# Worked example: the basal-plane thermal expansion coefficient at 300 K and bulk modulus of crystals of space group P-6m2 that contain nitrogen

The table below lists the basal-plane thermal expansion coefficient at 300 K and bulk modulus of 10 crystals of space group P-6m2 that contain nitrogen. All values were calculated with PET-OMAD-S in UPET.

| crystal | basal-plane thermal expansion coefficient at 300 K (×10⁻⁶/K) | bulk modulus (GPa) |
|---|---|---|
| VWN2 | 4.6 | 337 |
| Ta2MoN3 | 5.4 | 326 |
| Ta2VN3 | 5.3 | 315 |
| TaVN2 | 4.7 | 311 |
| Ta2NbN3 | 5.8 | 309 |
| NbVN2 | 4.9 | 305 |
| TiWN2 | 5.2 | 303 |
| TiNbN2 | 6.7 | 272 |
| ZrHfN2 | 6.5 | 236 |
| ZrTiN2 | 7.2 | 233 |

The bulk modulus ranges from 233 GPa for ZrTiN2 to 337 GPa for VWN2. Broadly speaking, the bulk modulus decreases as the basal-plane thermal expansion coefficient at 300 K increases in this set, so that a larger basal-plane thermal expansion coefficient at 300 K generally means a lower bulk modulus. The trend does not hold for Ta2MoN3 and NbVN2. Although the basal-plane thermal expansion coefficient at 300 K of Ta2MoN3 is larger (5.4 ×10⁻⁶/K compared with 4.9 ×10⁻⁶/K), its bulk modulus of 326 GPa is higher than the 305 GPa of NbVN2. It is useful to divide the table into two groups. For the 4 crystals that contain vanadium, the mean bulk modulus is 317 GPa. For the other crystals it is 280 GPa.